This page collects lattice parameter c, band gap and volume per atom for 13 crystals of space group P31m. All values come from LDA calculations in GPAW.

| crystal | c (Å) | band gap (eV) | volume per atom (Å³) |
|---|---|---|---|
| CdHg3Pb2Se3S3 | 6.8472 | 0.00 | 28.9 |
| Mg3ICl5 | 6.1245 | 4.56 | 23.5 |
| Al6As5N | 6.2413 | 0.77 | 19.7 |
| GeSn5C6 | 5.6764 | 1.44 | 14.8 |
| Zn3SiGe2C3S3 | 5.8868 | 1.38 | 14.2 |
| Hf3TiSi2C6 | 4.7714 | 0.52 | 12.7 |
| Ge5SnC6 | 5.3513 | 2.23 | 12.3 |
| Al6AsN5 | 5.1691 | 2.94 | 11.7 |
| SiGe5C6 | 5.2308 | 2.32 | 11.4 |
| AlGa5N6 | 5.1649 | 2.39 | 11.3 |
| Si5GeC6 | 5.0668 | 2.20 | 10.4 |
| AlIn2B3N6 | 4.9737 | 2.13 | 9.3 |
| Al2InB3N6 | 4.7989 | 3.14 | 8.7 |

For volume per atom, the values run between 8.7 Å³ for Al2InB3N6 and 28.9 Å³ for CdHg3Pb2Se3S3. In most cases, a larger volume per atom goes together with a larger lattice parameter c. Compare Hf3TiSi2C6 with AlGa5N6: Hf3TiSi2C6 has the larger volume per atom, 12.7 Å³ against 11.3 Å³, while its lattice parameter c of 4.7714 Å is smaller than the 5.1649 Å of AlGa5N6. Compared with measurement, LDA usually gives slightly smaller volumes. The densities are then slightly too high.